**Computed surface energy and mean nearest-neighbour distance for films with (11-20) faces**

The surface energy and mean nearest-neighbour distance of 8 films with (11-20) faces are given below. Each value is a calculated result. The calculations used MACE-MPA-0 in MACE.

| crystal | crystal structure | film | surface energy (J/m²) | mean nearest-neighbour distance (Å) |
|---|---|---|---|---|
| NaInS2(11-20) | R-3m | 7.6 Å | 0.388 | 2.59 |
| Mg4CdS5(11-20) | R3m | 6.1 Å | 0.547 | 2.41 |
| HfCdO3(11-20) | R3c | 8.3 Å | 1.126 | 2.07 |
| Al4AsP3(11-20) | R3m | 5.9 Å | 0.776 | 2.34 |
| SiC2(11-20) | P3m1 | 5.9 Å | 0.781 | 1.63 |
| AlInCu2Se4(11-20) | P-3m1 | 3.9 Å | 0.042 | 2.38 |
| MoSiC2(11-20) | P3m1 | 6.2 Å | 2.072 | 1.88 |
| AlGa4P5(11-20) | R3m | 3.8 Å | 0.690 | 2.31 |

NaInS2(11-20) has the largest mean nearest-neighbour distance in the table, at 2.59 Å. SiC2(11-20) has the smallest, at 1.63 Å. The mean nearest-neighbour distance mostly falls as the surface energy grows. A few crystals may break this pattern. An exception: NaInS2(11-20) has a surface energy of 0.388 J/m², above the 0.042 J/m² of AlInCu2Se4(11-20). Its mean nearest-neighbour distance, 2.59 Å, is larger than the 2.38 Å of AlInCu2Se4(11-20). The surface energy hardly differs between Al4AsP3(11-20) and SiC2(11-20). It is 0.776 J/m² and 0.781 J/m². The mean nearest-neighbour distance is clearly different, at 2.34 Å and 1.63 Å.